## Band gap, effective electron mass and effective hole mass across a set of crystals of space group I-42m

The table below lists the calculated band gap, effective electron mass and effective hole mass of 11 crystals of space group I-42m, obtained with mBJ in VASP. We used crystal structures relaxed earlier with r2SCAN. Not all of these crystals need be possible to make, and calculations of this kind cannot settle the question. Some exist only on paper.

```
crystal     band gap (eV)  electron mass (mₑ)  hole mass (mₑ)
NaLaPb2O6             0.7               0.269            0.74
In4AsP3               1.3               0.097            0.21
ZrHf2SnS8             1.6               0.657            0.78
Zn2AlAgTe4            2.1               0.175            0.45
Al4As3P               2.1               0.347            0.34
Al4AsP3               2.2               0.345            0.39
Zn2AlAgSe4            2.4               0.199            0.73
Mg2AlAgSe4            2.9               0.241            2.04
SrHfAl2O6             4.8               1.134            1.18
BaHfAl2O6             4.8               1.408            1.24
ZrHf2SnO8             5.3               1.481            1.89
```

Looking down the table, the crystals with a larger band gap mostly show a larger effective hole mass as well. Not every crystal follows this pattern. Compare Al4As3P and NaLaPb2O6, whose band gap values are 2.1 eV and 0.7 eV, respectively. Although the band gap of Al4As3P is larger, its effective hole mass (0.34 mₑ) is smaller than that of NaLaPb2O6 (0.74 mₑ).

Of all entries, ZrHf2SnO8 shows the largest band gap, 5.3 eV, and NaLaPb2O6 the smallest, 0.7 eV. On average, the band gap comes to 4.1 eV for the 4 crystals that contain hafnium and to 2.0 eV for the others.